Listed are 7 films with (11-20) faces with their band gap, mean nearest-neighbour distance, surface energy and ionisation energy, each calculated with PBE+D3 in SIESTA 5.4.2.

| crystal | crystal structure | film | band gap (eV) | mean nearest-neighbour distance (Å) | surface energy (J/m²) | ionisation energy (eV) |
|---|---|---|---|---|---|---|
| MgZn3CdSe5(11-20) | R3m | 4.1 Å | 2.696 | 2.461 | 0.5 | 5.94 |
| MgZnTe2(11-20) | P3m1 | 8.8 Å | 2.454 | 2.684 | 0.4 | 5.58 |
| MgZnSe2(11-20) | R3m | 8.3 Å | 2.452 | 2.479 | 0.6 | 5.95 |
| NaBiS2(11-20) | R-3m | 4.0 Å | 2.264 | 2.624 | 0.5 | 4.65 |
| CdHgTeS(11-20) | R3m | 4.4 Å | 1.821 | 2.593 | 0.3 | 5.51 |
| ZnCdTeSe(11-20) | R3m | 6.4 Å | 1.641 | 2.563 | 0.5 | 5.42 |
| Cd2PI(11-20) | R3m | 8.7 Å | 1.471 | 2.599 | 0.4 | 5.16 |

Where the ionisation energy is higher, the band gap is mostly larger too. A counterexample is ZnCdTeSe(11-20), whose ionisation energy of 5.42 eV is higher than the 4.65 eV of NaBiS2(11-20), while its band gap, 1.641 eV, is smaller than the 2.264 eV found for NaBiS2(11-20).